### Calculated minimum direct gap, ionisation energy and electron affinity of films that contain cadmium

The table below listed the minimum direct gap, ionisation energy and electron affinity of 10 films that contain cadmium, all calculated with HSEsol in VASP. Before these calculations, the crystal structures had been relaxed with PBE.

| crystal | crystal structure | film | minimum direct gap (eV) | ionisation energy (eV) | electron affinity (eV) |
|---|---|---|---|---|---|
| Cd2TeSe(11-20) | P3m1 | 9.1 Å | 2.2 | 6.186 | 3.991 |
| CdPdO2(110) | Pmna | 7.0 Å | 1.8 | 6.347 | 4.598 |
| ZnCdTe2(11-20) | P3m1 | 9.0 Å | 2.5 | 5.988 | 3.536 |
| CdS(110) | zinc blende | 4.1 Å | 3.0 | 6.688 | 3.646 |
| Cd2SeS(11-20) | P3m1 | 4.3 Å | 3.1 | 6.699 | 3.556 |
| HgCdSe2(11-20) | P3m1 | 4.4 Å | 2.5 | 6.344 | 3.831 |
| CdHgSeS(11-20) | P3m1 | 4.3 Å | 2.7 | 6.439 | 3.782 |
| ZnCd2S3(100) | I-4m2 | 8.1 Å | 2.7 | 6.675 | 3.955 |
| Cd2Si2BiAs3(11-20) | – | 8 Å, Bi at the surface | 0.9 | 4.813 | 4.128 |
| CdSe(110) | zinc blende | 4.4 Å | 2.7 | 6.397 | 3.659 |

Of all entries, Cd2SeS(11-20) had the highest ionisation energy (6.699 eV) and Cd2Si2BiAs3(11-20) the lowest ionisation energy (4.813 eV). As a rule, though not without exceptions, the crystals with the larger minimum direct gap were also those with the higher ionisation energy. Comparing ZnCdTe2(11-20) with CdPdO2(110) gave a counterexample. The minimum direct gap of ZnCdTe2(11-20), 2.5 eV, was larger than that of CdPdO2(110), 1.8 eV, whereas its ionisation energy, 5.988 eV, was lower than the 6.347 eV found for CdPdO2(110). The 4 crystals that contain sulfur had a mean ionisation energy of 6.625 eV, against 6.013 eV for the rest.